The table below gives the longitudinal speed of sound and mean nearest-neighbour distance of 10 elemental crystals, calculated with AM05 in Quantum ESPRESSO 7.5.

| crystal | structure | longitudinal speed of sound (km/s) | mean nearest-neighbour distance (Å) |
|---|---|---|---|
| Mn | fcc | 7.56 | 2.4418 |
| Al | fcc | 7.01 | 2.8333 |
| Ru | fcc | 7.00 | 2.6587 |
| Ni | fcc | 6.41 | 2.4422 |
| Ir | fcc | 5.62 | 2.7032 |
| Cu | fcc | 5.26 | 2.5122 |
| Pd | fcc | 4.80 | 2.7412 |
| Pt | fcc | 4.22 | 2.7639 |
| Hf | fcc | 3.55 | 3.1261 |
| Te | P3_121 | 3.09 | 2.9178 |

The highest longitudinal speed of sound belongs to Mn (7.56 km/s), and the lowest longitudinal speed of sound to Te (3.09 km/s). Crystals with a larger mean nearest-neighbour distance tend, on the whole, to have a lower longitudinal speed of sound. This does not hold for Al and Cu. The mean nearest-neighbour distance of Al is larger, at 2.8333 Å against 2.5122 Å, but its longitudinal speed of sound is higher, at 7.01 km/s against 5.26 km/s.